Films with (010) faces that contain arsenic: surface energy, minimum direct gap and mean nearest-neighbour distance

The surface energy, minimum direct gap and mean nearest-neighbour distance given here for 10 films with (010) faces that contain arsenic come from PBEsol calculations in Quantum ESPRESSO.

```
crystal	crystal structure	film	surface energy (J/m²)	minimum direct gap (eV)	mean nearest-neighbour distance (Å)
Al2GaAsP2(010)	Imm2	11.7 Å	1.03	1.537	2.3622
ZnSiAsP(010)	Cc	7.7 Å	0.85	0.857	2.2951
AlGa3As2P2(010)	Cm	5.9 Å	0.85	0.444	2.3689
AlGa2AsP2(010)	Cm	7.8 Å	0.84	1.296	2.3509
Al3GaIn2As3P3(010)	Cm	12.1 Å	0.77	1.403	2.4013
Al3Sb2As(010)	Imm2	12.7 Å	0.63	1.004	2.5287
Ga3InAs2P2(010)	Cm	4.0 Å	0.58	1.859	2.3536
Sr3As4(010)	Fdd2	8.9 Å	0.55	0.733	2.7530
GaIn4AsP4(010)	Cm	4.1 Å	0.55	1.649	2.4274
Ga2In2SbAs3(010)	Cm	8.4 Å	0.45	0.922	2.5265
```

The highest surface energy belongs to Al2GaAsP2(010) (1.03 J/m²), the lowest surface energy to Ga2In2SbAs3(010) (0.45 J/m²). Crystals with a higher surface energy mostly have a smaller mean nearest-neighbour distance. The tendency fails for Al2GaAsP2(010) compared with AlGa2AsP2(010): surface energy 1.03 J/m² against 0.84 J/m², yet mean nearest-neighbour distance 2.3622 Å against 2.3509 Å, so its mean nearest-neighbour distance is larger despite its higher surface energy. The 7 crystals that contain phosphorus have a mean surface energy of 0.78 J/m², the others one of 0.54 J/m².